Band gaps of crystals of three elements

Calculated band gaps of 12 crystals of three elements are given below. Method: TPSS. Program: Quantum ESPRESSO 7.5. All crystal structures come from a prior relaxation with r2SCAN. The column of mean atomic mass follows directly from each formula.

<table>
<tr><th>crystal</th><th>mean atomic mass (u)</th><th>band gap (eV)</th></tr>
<tr><td>RbNaH2 (P4/mmm)</td><td>27.6</td><td>2.4</td></tr>
<tr><td>Na2AgI3 (P-3m1)</td><td>89.1</td><td>2.7</td></tr>
<tr><td>Co2NiSi6 (P-3m1)</td><td>38.3</td><td>0.0</td></tr>
<tr><td>Al3PN2 (P3m1)</td><td>23.3</td><td>0.0</td></tr>
<tr><td>NbMoB4 (P6/mmm)</td><td>38.7</td><td>0.0</td></tr>
<tr><td>Cs3CoBr5 (I4/mcm)</td><td>95.2</td><td>1.6</td></tr>
<tr><td>B2PN (P3m1)</td><td>16.7</td><td>0.6</td></tr>
<tr><td>Li3ClO (Pm-3m)</td><td>14.5</td><td>5.1</td></tr>
<tr><td>CsRbH2 (P4/mmm)</td><td>55.1</td><td>2.6</td></tr>
<tr><td>La2Ti2O7 (Fd-3m)</td><td>44.1</td><td>3.2</td></tr>
<tr><td>Na2IBr (P4/mmm)</td><td>63.2</td><td>4.2</td></tr>
<tr><td>Ti3CN2 (C2/c)</td><td>30.6</td><td>0.0</td></tr>
</table>

Of the crystals listed, 3 contain nitrogen. Their mean band gap is 0.2 eV, against 2.4 eV for the others. The data show no clear dependence of band gap on mean atomic mass.